Effective electron mass, effective hole mass, formation energy and band gap of crystals of four elements

Using SIESTA and WC, the effective electron mass, effective hole mass, formation energy and band gap were calculated for 9 crystals of four elements. The results are tabulated below. Calculations of this kind do not show whether all of these crystals can be made, and some of them exist only on paper.

```
crystal            electron mass (mₑ)  hole mass (mₑ)  formation energy (eV/atom)  band gap (eV)
In2SiGeO7 (Cm)                  0.293             2.1                      -2.047           2.29
ZrTi2SnO8 (Imm2)                0.665             1.9                      -2.866           1.64
SiGeSn2O8 (Pmmm)                0.180             1.8                      -1.705           0.48
K2LiLuCl6 (R-3m)                0.816             1.6                      -2.198           4.98
ScInGe2O7 (C2)                  0.354             1.3                      -2.166           2.65
ScAlIn2O6 (C2/m)                0.299             1.3                      -2.462           1.49
Ca2TiPbO6 (Fm-3m)               0.368             1.2                      -2.466           1.85
ZnCd3Se2S2 (Pm)                 0.091             0.2                      -0.610           0.88
Ca6Sb2AsN (Fm-3m)               0.214             0.2                      -1.188           0.58
```

Among the crystals listed, K2LiLuCl6 has the largest band gap, at 4.98 eV, while SiGeSn2O8 has the smallest, at 0.48 eV. In general, the band gap rises with the effective electron mass, though not in every case. A case that does not fit is the comparison of ZrTi2SnO8 (effective electron mass 0.665 mₑ, band gap 1.64 eV) with In2SiGeO7 (effective electron mass 0.293 mₑ, band gap 2.29 eV), where the larger effective electron mass is accompanied by a smaller band gap.